## Calculated minimum direct gaps for a set of crystals that contain barium

The following table summarizes calculated minimum direct gaps for 9 crystals that contain barium. The calculations employed PBE0@PBE as implemented in GPAW. Prior to these calculations, all structures had been relaxed using PBEsol. Values of the mean atomic mass follow from the formula of each crystal and are not calculation results.

```json
[
  {"crystal": "Ba2YTaF12", "structure": "C222", "minimum direct gap (eV)": 8.13, "mean atomic mass (u)": 48},
  {"crystal": "BaCl2", "structure": "fluorite", "minimum direct gap (eV)": 7.71, "mean atomic mass (u)": 69},
  {"crystal": "Ba2SiO4", "structure": "Pnma", "minimum direct gap (eV)": 7.40, "mean atomic mass (u)": 52},
  {"crystal": "BaSrZr2O6", "structure": "Amm2", "minimum direct gap (eV)": 6.18, "mean atomic mass (u)": 50},
  {"crystal": "Ba2ZrGeO6", "structure": "Amm2", "minimum direct gap (eV)": 4.85, "mean atomic mass (u)": 53},
  {"crystal": "BaAlGaBr2O3", "structure": "P-62c", "minimum direct gap (eV)": 4.85, "mean atomic mass (u)": 55},
  {"crystal": "Ba3B2N4", "structure": "P2_12_12_1", "minimum direct gap (eV)": 4.51, "mean atomic mass (u)": 54},
  {"crystal": "BaSn3Pb2O9", "structure": "P4/mmm", "minimum direct gap (eV)": 3.83, "mean atomic mass (u)": 70},
  {"crystal": "RbBa2PCl2", "structure": "P-6m2", "minimum direct gap (eV)": 2.81, "mean atomic mass (u)": 77}
]
```

The largest minimum direct gap in the table, 8.13 eV, belongs to Ba2YTaF12, and the smallest, 2.81 eV, to RbBa2PCl2. Crystals with a larger minimum direct gap tend to have a lower mean atomic mass. A counterexample is given by BaCl2 and Ba2ZrGeO6. With a minimum direct gap of 7.71 eV, BaCl2 exceeds Ba2ZrGeO6 (4.85 eV) in this respect, but its mean atomic mass, 69 u, is higher than the 53 u found for Ba2ZrGeO6.